Using Quantum ESPRESSO 7.5 with rev-vdW-DF2, the minimum direct gap and electron affinity were calculated for 7 sheets that contain silicon, and the results are collected below.

| crystal | form | minimum direct gap (eV) | electron affinity (eV) |
|---|---|---|---|
| GeSiO3 | 2 layers | 3.794 | 2.4 |
| SiC | single layer | 2.537 | 2.6 |
| Si3H | turned 180°, H over H | 1.416 | 3.9 |
| CdSiCl6 | single layer | 3.755 | 4.0 |
| InSiTe3 | single layer | 0.845 | 4.6 |
| MoSiH4N2 | 2 layers | 1.974 | 4.8 |
| ScSiTe3 | single layer | 0.967 | 4.9 |

The largest electron affinity in the table belongs to ScSiTe3 (4.9 eV). The smallest belongs to GeSiO3 (2.4 eV). In general, the minimum direct gap is smaller where the electron affinity is larger, although the trend is not strict. The tendency does not hold for CdSiCl6 compared with SiC. Although the electron affinity of CdSiCl6 is larger, 4.0 eV as opposed to 2.6 eV, its minimum direct gap of 3.755 eV is larger than the 2.537 eV of SiC.